For 10 films with (11-20) faces that contain lutetium, VASP 6.6.1 calculations at the PBE level give the mean nearest-neighbour distance and band gap shown below.

```
crystal            crystal structure                   film  mean nearest-neighbour distance (Å)  band gap (eV)
Lu(11-20)                        hcp                  7.0 Å                                3.319          0.000
LuScBiSb(11-20)                  R3m                  8.6 Å                                2.933          0.000
CsLuS2(11-20)                   R-3m                  8.1 Å                                2.822          2.444
LuYBiAs(11-20)                   R3m                  4.2 Å                                2.791          0.701
LuY2Ni3Sb3(11-20)               P3m1                  4.5 Å                                2.544          0.319
La3LuO6(11-20)                  P3m1                  7.7 Å                                2.243          2.773
LaLuO3(11-20)                   P3m1                  7.5 Å                                2.179          2.797
LaLu2YO6(11-20)                    –  8 Å, Y at the surface                                2.156          2.614
LuF3(11-20)                    P-3m1                  5.8 Å                                2.132          6.592
LuYO3(11-20)                   P-3m1                  3.6 Å                                2.094          2.698
```

By and large, the crystals with the larger band gap are those with the smaller mean nearest-neighbour distance. CsLuS2(11-20) and LuY2Ni3Sb3(11-20) break the pattern. The band gap of CsLuS2(11-20) is larger (2.444 eV against 0.319 eV), but its mean nearest-neighbour distance is larger (2.822 Å against 2.544 Å). Mean nearest-neighbour distance ranges from 2.094 Å for LuYO3(11-20) to 3.319 Å for Lu(11-20).